Elastic constant C44, volume per atom and shear modulus of crystals of the Cu3Au type

For 6 crystals of the Cu3Au type, the following table gives the elastic constant C44, volume per atom and shear modulus as calculated with PET-OMAD-S in UPET.

```json
[
  {"crystal": "LiIn3", "C44 (GPa)": 13.95, "volume per atom (Å³)": 22.37, "shear modulus (GPa)": 14.17},
  {"crystal": "LiGa3", "C44 (GPa)": 13.98, "volume per atom (Å³)": 15.86, "shear modulus (GPa)": 16.51},
  {"crystal": "Ag3Bi", "C44 (GPa)": 25.23, "volume per atom (Å³)": 19.60, "shear modulus (GPa)": 23.12},
  {"crystal": "HgPd3", "C44 (GPa)": 63.61, "volume per atom (Å³)": 15.65, "shear modulus (GPa)": 33.84},
  {"crystal": "CuAg3", "C44 (GPa)": 57.25, "volume per atom (Å³)": 15.36, "shear modulus (GPa)": 39.71},
  {"crystal": "LiAl3", "C44 (GPa)": 42.73, "volume per atom (Å³)": 15.99, "shear modulus (GPa)": 41.89}
]
```

On the whole, crystals with a larger volume per atom have a lower elastic constant C44, though not every pair follows this. Ag3Bi goes against this: its volume per atom is larger than that of LiGa3 (19.60 Å³ against 15.86 Å³), yet its elastic constant C44 is higher (25.23 GPa against 13.98 GPa). The volume per atom ranges from 15.36 Å³ for CuAg3 up to 22.37 Å³ for LiIn3.